**Values of formation energy, lattice parameter b and lattice parameter a for crystals of space group P1 that contain germanium**

Values of formation energy, lattice parameter b and lattice parameter a are given for 7 crystals of space group P1 that contain germanium. They were obtained from LDA calculations run in GPAW 26.7.0.

\begin{tabular}{lrrr}
\hline
crystal & formation energy (eV/atom) & b (Å) & a (Å) \\
\hline
GeSeS & -0.3002 & 6.1128 & 6.1119 \\
SiGe3Se4S4 & -0.3713 & 6.0625 & 6.0404 \\
SiGeSe2S2 & -0.4304 & 6.0110 & 5.9907 \\
Si3GeSe4S4 & -0.4848 & 5.9630 & 5.9445 \\
GaSiGe2 & 0.1693 & 7.0482 & 5.5117 \\
Cs2Ge2I2Br3Cl & -1.3483 & 5.6117 & 5.3100 \\
Cs2Ge2IBr3Cl2 & -1.4098 & 5.5766 & 5.3079 \\
\hline
\end{tabular}

- Sorting the table by formation energy or by lattice parameter b yields identical orders.
- Extremes of lattice parameter b: maximum 7.0482 Å (GaSiGe2), minimum 5.5766 Å (Cs2Ge2IBr3Cl2).
- Crystals that contain silicon (4 in the table) average 6.2712 Å in lattice parameter b, against 5.7670 Å for the others.